Each row is one of 9 crystals of space group P-3m1, with its calculated elastic constant C33, minimum optical phonon frequency, mean nearest-neighbour distance and elastic constant C12. The method was PBEsol, and the program was VASP.

| crystal | C33 (GPa) | min. optical phonon at Γ (cm⁻¹) | mean nearest-neighbour distance (Å) | C12 (GPa) |
|---|---|---|---|---|
| Li2HfN2 | 204.98 | 207 | 2.0874 | 69.5 |
| Ti2O3 | 24.12 | 130 | 1.9896 | 106.1 |
| CuAgGe2 | 158.97 | 85 | 2.5075 | 88.6 |
| Sc3C2Br | 182.11 | 82 | 2.3627 | 66.5 |
| Cu2Pt3 | 345.76 | 75 | 2.4812 | 226.7 |
| SrCd2P2 | 96.73 | 72 | 2.7118 | 38.5 |
| HfNbC2 | 664.20 | 52 | 2.2931 | 136.5 |
| CaPb2P2 | 42.45 | 44 | 2.7814 | 27.3 |
| Cs2NaBr3 | 24.10 | 39 | 3.3308 | 10.0 |

No crystal in the table exceeds Li2HfN2 in minimum optical phonon frequency, at 207 cm⁻¹. None falls below Cs2NaBr3, at 39 cm⁻¹. Sort the rows by mean nearest-neighbour distance, and the minimum optical phonon frequency mostly falls. Compare CuAgGe2 with HfNbC2. The mean nearest-neighbour distance is 2.5075 Å for CuAgGe2 and 2.2931 Å for HfNbC2. The minimum optical phonon frequency is 85 cm⁻¹ and 52 cm⁻¹. So CuAgGe2 has the larger mean nearest-neighbour distance and yet the higher minimum optical phonon frequency.